**Calculated outward shift of the neighbours and maximum shift of a host atom of point defects in crystals that contain scandium**

Table entries give the outward shift of the neighbours and maximum shift of a host atom for 19 point defects in crystals that contain scandium. These values come from PBE calculations carried out in VASP.

| crystal | crystal structure | defect | mean outward shift of neighbours (Å) | max. shift of a host atom (Å) |
|---|---|---|---|---|
| Sc2SeC | R3m | C vacancy, cell of 27 atoms | 0.207 | 0.28 |
| ScZnInO4 | Imma | In vacancy, cell of 27 atoms | 0.180 | 0.20 |
| Sc3AlC | Pm-3m | Al-on-C antisite, cell of 40 atoms | 0.178 | 0.18 |
| Sc3AlInN5 | Imm2 | Sc vacancy (site 1 of 3), cell of 29 atoms | 0.175 | 0.20 |
| Sc4In3N7 | R-3m | In vacancy (site 2 of 2), cell of 41 atoms | 0.171 | 0.17 |
| Y2ScInN4 | R3m | Y vacancy (site 1 of 2), cell of 31 atoms | 0.149 | 0.17 |
| YSc6InN8 | Cmmm | Sc vacancy (site 2 of 2), cell of 31 atoms | 0.135 | 0.15 |
| Sc2InN3 | P-3m1 | Sc vacancy, cell of 23 atoms | 0.134 | 0.13 |
| ScInN2 | Amm2 | In vacancy (site 2 of 3), cell of 23 atoms | 0.096 | 0.18 |
| Y2ScAlN4 | P2/m | Y vacancy (site 1 of 2), cell of 31 atoms | 0.089 | 0.27 |
| ScGaCu2O4 | P-3m1 | Cu vacancy, cell of 31 atoms | 0.088 | 0.10 |
| Sc2AlGaO6 | R3 | Sc-on-Ga antisite, cell of 40 atoms | 0.063 | 0.10 |
| ScN | I4/mmm | N vacancy, −3% biaxial strain in the (001) plane, cell of 31 atoms | 0.062 | 0.09 |
| YSc5N6 | P2/m | Y-on-Sc antisite (site 1 of 3), cell of 24 atoms | 0.058 | 0.06 |
| Sc3Al4GaN8 | R-3m | N vacancy (next to 3 Al and 3 Sc), cell of 31 atoms | 0.051 | 0.07 |
| Sc4Se3S3 | – | Se vacancy (6-fold site), sheet, cell of 19 atoms | -0.007 | 0.08 |
| ScPt3 | Cu3Au type | Pt-on-Sc antisite, cell of 32 atoms | -0.009 | 0.01 |
| ScAl2N3 | P-3m1 | Al-on-Sc antisite, cell of 36 atoms | -0.063 | 0.15 |
| Y9Sc2InN12 | C2/m | Sc-on-Y antisite (site 2 of 4), cell of 24 atoms | -0.067 | 0.10 |

The maximum shift of a host atom ranges from 0.01 Å for the Pt-on-Sc antisite in ScPt3 to 0.28 Å for the C vacancy in Sc2SeC. Where the maximum shift of a host atom is larger, the outward shift of the neighbours is mostly larger too. The tendency does not hold for the Y vacancy in Y2ScAlN4 and the In vacancy in Sc4In3N7: the Y vacancy in Y2ScAlN4 has the larger maximum shift of a host atom, 0.27 Å against 0.17 Å, but a smaller outward shift of the neighbours, 0.089 Å against 0.171 Å.